All values of minimum optical phonon frequency, longitudinal speed of sound and effective electron mass in the table refer to 19 crystals that contain boron and were computed with tblite at the GFN1-xTB level.

| crystal | min. optical phonon at Γ (cm⁻¹) | longitudinal speed of sound (km/s) | electron mass (mₑ) |
|---|---|---|---|
| B5P4N (Cm) | 188.9 | 11.135 | 0.931 |
| B3PN2 (I-4m2) | 328.4 | 13.431 | 1.348 |
| B3P2N (Imm2) | 265.9 | 11.865 | 1.142 |
| B5P3N2 (R3m) | 150.7 | 11.843 | 0.559 |
| B2PN (I-42d) | 377.9 | 12.736 | 0.687 |
| B2PN (R3m) | 281.2 | 11.969 | 0.701 |
| B3AsPN (Cm) | 126.8 | 9.410 | 0.383 |
| InB3N4 (P-43m) | 252.1 | 8.971 | 0.648 |
| B3AsP2 (Cmc2_1) | 127.2 | 9.450 | 0.528 |
| GaB4N5 (R3m) | 135.1 | 11.544 | 2.862 |
| B3AsN2 (Cm) | 248.5 | 8.665 | 0.617 |
| AlB4As4N (R3m) | 74.9 | 7.516 | 0.358 |
| B4SbAsP2 (Pmm2) | 115.2 | 7.999 | 0.485 |
| AlB4N5 (R3m) | 162.7 | 13.066 | 2.516 |
| B4PN3 (Cm) | 283.5 | 13.582 | 1.958 |
| B3P2N (P3m1) | 124.7 | 11.595 | 0.490 |
| B4P3N (P-43m) | 302.5 | 11.643 | 0.923 |
| BP (wurtzite) | 191.6 | 10.924 | 0.544 |
| AlB3P2N2 (Cm) | 193.3 | 9.884 | 0.325 |

The effective electron mass ranges from 0.325 mₑ for AlB3P2N2 to 2.862 mₑ for GaB4N5. The effective electron mass and the longitudinal speed of sound tend to increase together, so that crystals whose effective electron mass is larger mostly show a higher longitudinal speed of sound. For GaB4N5 and B2PN (I-42d) the tendency does not hold. With 2.862 mₑ, the effective electron mass of GaB4N5 is larger than the 0.687 mₑ of B2PN (I-42d), yet its longitudinal speed of sound, 11.544 km/s, is lower than 12.736 km/s. Calculations of this kind do not show whether all of these crystals can be made, and some of them exist only on paper.